Values of shear modulus, mean nearest-neighbour distance and bulk modulus for 17 crystals that contain ruthenium are given below. They were computed with MACE using MACE-MPA-0.

| crystal | shear modulus (GPa) | mean nearest-neighbour distance (Å) | bulk modulus (GPa) |
|---|---|---|---|
| IrRu (P4/mmm) | 249 | 2.714 | 391.51 |
| CoRu7 (P-6m2) | 192 | 2.626 | 321.65 |
| CoIrRu2 (P3m1) | 169 | 2.601 | 310.03 |
| Cr4Fe3RuN2 (I4/mmm) | 120 | 2.028 | 205.45 |
| Ru5Si2Ge (P2/m) | 102 | 2.450 | 275.59 |
| Fe2CoRu (P4/mmm) | 86 | 2.498 | 193.87 |
| Ni6PtRuSi8 (Pm) | 72 | 2.314 | 167.06 |
| GaRu3 (P6_3/mmc) | 71 | 2.659 | 247.80 |
| Sr2RuSnO6 (Fm-3m) | 70 | 2.182 | 144.86 |
| Ce2AlRuO6 (P4/mmm) | 66 | 2.050 | 197.00 |
| Ti2TaNbRu4 (P4/mmm) | 65 | 2.672 | 215.83 |
| Ru3WO8 (Cmmm) | 60 | 1.981 | 217.30 |
| Co5Ru2Si2Ge2 (P3m1) | 52 | 2.328 | 185.74 |
| TiNbRu2 (Heusler) | 48 | 2.707 | 201.87 |
| Nb2CoRu (P4/mmm) | 44 | 2.709 | 200.93 |
| Al6CoNiRu (P3m1) | 39 | 2.447 | 109.15 |
| Co2PtRu2Si10 (R3m) | 19 | 2.369 | 161.68 |

Shear modulus ranges from 19 GPa for Co2PtRu2Si10 to 249 GPa for IrRu. A higher bulk modulus mostly goes with a higher shear modulus.

The tendency does not hold for Ru3WO8 compared with Fe2CoRu. Although Ru3WO8 has the higher bulk modulus (217.30 GPa, against 193.87 GPa for Fe2CoRu), its shear modulus of 60 GPa is lower than the 86 GPa of Fe2CoRu. Another case: Nb2CoRu has a higher bulk modulus than Sr2RuSnO6 (200.93 GPa vs. 144.86 GPa), while the shear modulus of Nb2CoRu (44 GPa) is lower than that of Sr2RuSnO6 (70 GPa).

Calculations like these do not establish that every listed crystal can be made. Some are known only on paper.